The volumes per atom in this table belong to 12 crystals that contain magnesium and result from calculations with PBE in the unnamed plane-wave code. The mean atomic mass is not a result of the calculations. It follows directly from the formula.

| crystal | structure | volume per atom (Å³) | mean atomic mass (u) |
|---|---|---|---|
| MgBe | P4mm | 22.17 | 16.66 |
| Mg2AlCoC6N6 | Fm-3m | 16.12 | 18.16 |
| Mg2SO | P-4m2 | 16.93 | 24.17 |
| MgSi3N | Cmmm | 19.83 | 24.51 |
| Mg2Cl | P3_121 | 24.51 | 28.02 |
| Mg2Cl | Immm | 24.29 | 28.02 |
| Mg5ZrN2 | P6/mmm | 19.45 | 30.10 |
| NaMg6Sb | Amm2 | 23.94 | 36.32 |
| Mg4Sn | Im-3m | 30.03 | 43.19 |
| Mg3Sn2N2 | P-6m2 | 25.28 | 48.34 |
| Mg3CdSe4 | P-4m2 | 27.62 | 62.65 |
| Mg3BeTe4 | P-43m | 31.27 | 74.04 |

The volume per atom is largest for Mg3BeTe4, at 31.27 Å³, and smallest for Mg2AlCoC6N6, at 16.12 Å³. Sort the table by mean atomic mass, and the volume per atom mostly increases along with it. The tendency breaks for Mg2SO and MgBe. With 24.17 u against 16.66 u, the mean atomic mass of Mg2SO is higher, yet its volume per atom (16.93 Å³) is smaller than that of MgBe (22.17 Å³). If you average the volume per atom over the 4 crystals that contain nitrogen, you get 20.17 Å³. For the remaining crystals you get 25.09 Å³.